### Table of density of states near the Fermi level and Fermi velocity for crystals of the CdI2 type

Entries: 11 crystals of the CdI2 type. For each, density of states near the Fermi level and Fermi velocity as calculated with r2SCAN (GPAW). Geometry from a prior relaxation with PBE.

| crystal | DOS within 0.2 eV of the Fermi level (states/eV per atom) | mean Fermi velocity (×10⁵ m/s) |
|---|---|---|
| Ta2N | 0.382 | 6.62 |
| Al2Si | 0.373 | 14.32 |
| IrTe2 | 0.580 | 5.55 |
| PdTe2 | 0.475 | 6.21 |
| Pt2Rh | 1.835 | 3.61 |
| AuPt2 | 1.136 | 4.18 |
| Al2Cu | 0.216 | 10.76 |
| Ag2Au | 0.263 | 13.49 |
| PtTe2 | 0.381 | 5.39 |
| RhTe2 | 0.541 | 6.19 |
| TiTe2 | 0.396 | 4.03 |

- Al2Si has the highest Fermi velocity in the table, 14.32 ×10⁵ m/s. Pt2Rh has the lowest, 3.61 ×10⁵ m/s.
- Crystals with a higher density of states near the Fermi level mostly have a lower Fermi velocity.
- IrTe2 vs TiTe2: the density of states near the Fermi level of IrTe2 is higher (0.580 states/eV per atom vs 0.396 states/eV per atom), its Fermi velocity higher (5.55 ×10⁵ m/s vs 4.03 ×10⁵ m/s). Contrary to the trend.